# Volume per atom, band gap and density for crystals of space group Fm-3m

CP2K calculations with rev-vdW-DF2 give the volume per atom, band gap and density listed here for 7 crystals of space group Fm-3m. The mean atomic mass is not a calculated result. It follows from the formula. Calculations of this kind leave open whether all these crystals can be made. Some exist only on paper.

| crystal | volume per atom (Å³) | band gap (eV) | density (g/cm³) | mean atomic mass (u) |
|---|---|---|---|---|
| NaPF6 | 15.11 | 6.82 | 2.307 | 21 |
| NaAsF6 | 16.81 | 4.54 | 2.617 | 26 |
| NaSbF6 | 18.96 | 4.19 | 2.832 | 32 |
| NaBiF6 | 20.62 | 2.18 | 3.482 | 43 |
| Cs2CuBiCl6 | 29.26 | 0.73 | 4.262 | 75 |
| K2CuAsCl6 | 24.80 | 0.36 | 2.875 | 43 |
| Y6AlGaC2 | 22.96 | 0.00 | 4.732 | 65 |

Where the mean atomic mass is higher, the volume per atom is usually larger too. The trend fails for Y6AlGaC2 against K2CuAsCl6. Mean atomic mass: 65 u and 43 u. Volume per atom: 22.96 Å³ and 24.80 Å³. So Y6AlGaC2 has the higher mean atomic mass, yet its volume per atom is smaller.